The table below lists the Young's modulus and minimum optical phonon frequency of 10 crystals of space group Cm that contain phosphorus, all calculated with PET-MAD-S 1.6 in UPET.

\begin{tabular}{lrr}
\hline
crystal & Young's modulus (GPa) & min. optical phonon at Γ (cm⁻¹) \\
\hline
Al8As5P3 & 106.00 & 62 \\
GaIn5P6 & 85.56 & 57 \\
Ga3In2P5 & 105.11 & 65 \\
Ga7Sb3P4 & 99.94 & 56 \\
GaIn5As3P3 & 76.47 & 50 \\
Al3Ga3P2N4 & 196.04 & 97 \\
AlGa3Sb3P & 81.23 & 50 \\
Al4Ga3As6P & 102.41 & 70 \\
Ta2Nb2AsP3 & 252.36 & 119 \\
In4Sb3P & 57.23 & 38 \\
\hline
\end{tabular}

The Young's modulus and the minimum optical phonon frequency tend to rise together: a higher Young's modulus mostly goes with a higher minimum optical phonon frequency. The trend does not hold for Al8As5P3 and Al4Ga3As6P. Although the Young's modulus of Al8As5P3 is higher (106.00 GPa against 102.41 GPa), its minimum optical phonon frequency of 62 cm⁻¹ is lower than the 70 cm⁻¹ of Al4Ga3As6P. Averaged over the 3 crystals that contain antimony, the minimum optical phonon frequency is 48 cm⁻¹. For the remaining crystals it is 74 cm⁻¹. The highest minimum optical phonon frequency in the table belongs to Ta2Nb2AsP3, at 119 cm⁻¹, and the lowest to In4Sb3P, at 38 cm⁻¹.